## Results: shear modulus, band gap and minimum optical phonon frequency for crystals of space group R3m

Below are the shear modulus, band gap and minimum optical phonon frequency for 10 crystals of space group R3m. All values are my own calculations, done with PBEsol in VASP 6.6.1.

```
crystal     shear modulus (GPa)  band gap (eV)  min. optical phonon at Γ (cm⁻¹)
ScCdSbS                    8.28          0.274                             25.9
MgZnCd2Se4                17.17          0.891                             30.1
BaPH                      19.49          0.618                            138.2
MgZn2BeS4                 30.35          2.649                             52.0
Ga5Sb2As2P                36.07          0.000                             35.7
AlInP2                    38.01          1.269                             75.3
HfNbC                     51.98          0.000                            160.2
HfSnO3                    57.52          2.618                            120.3
InBPN                     75.95          0.000                            140.0
HfSiGe4N8                119.83          1.893                            144.1
```

The shear modulus ranges from 8.28 GPa for ScCdSbS to 119.83 GPa for HfSiGe4N8. Sorting by shear modulus roughly sorts by minimum optical phonon frequency too, since higher shear moduli tend to come with higher minimum optical phonon frequencies. I note Ga5Sb2As2P against BaPH as an exception: the shear modulus is 36.07 GPa vs. 19.49 GPa, so the shear modulus of Ga5Sb2As2P is higher, while its minimum optical phonon frequency, 35.7 cm⁻¹, is lower than the 138.2 cm⁻¹ I get for BaPH. Likewise, InBPN does not follow the trend when set against HfNbC: with 75.95 GPa its shear modulus is higher than the 51.98 GPa of HfNbC, and still its minimum optical phonon frequency is lower (140.0 cm⁻¹ vs. 160.2 cm⁻¹).